Crystals of space group Cm: formation energy, effective hole mass and density

Below are 10 crystals of space group Cm. The formation energy, effective hole mass and density in the table come from PBEsol calculations run in VASP.

| crystal | formation energy (eV/atom) | hole mass (mₑ) | density (g/cm³) |
|---|---|---|---|
| Y2Sc2AlInN6 | -1.4043 | 0.47 | 5.673 |
| La4C4S3O | -1.2394 | 2.22 | 4.753 |
| Mg6Te4SeS | -0.9612 | 0.30 | 4.540 |
| Al6SbAs5 | -0.3591 | 0.27 | 3.811 |
| YScInN3 | -1.2401 | 0.45 | 6.330 |
| Al3Ga2InSb6 | -0.0998 | 0.09 | 4.931 |
| Al7As2P3N2 | -0.6029 | 0.47 | 3.123 |
| Si7Ge | 0.0141 | 0.20 | 2.749 |
| AlGa3In2As5P | -0.2778 | 0.09 | 5.033 |
| AlInAs2 | -0.2971 | 0.13 | 4.770 |

The formation energy and the effective hole mass tend to move in opposite directions in this table. An exception to this is Si7Ge compared with AlGa3In2As5P. Its formation energy is higher (0.0141 eV/atom against -0.2778 eV/atom), and still its effective hole mass (0.20 mₑ) is larger than that of AlGa3In2As5P (0.09 mₑ). Compare La4C4S3O and YScInN3: almost equal in formation energy (-1.2394 eV/atom vs. -1.2401 eV/atom), yet the effective hole mass differs clearly (2.22 mₑ vs. 0.45 mₑ).

Keep in mind that these calculations say nothing about whether each crystal can be made. Some of them exist only on paper.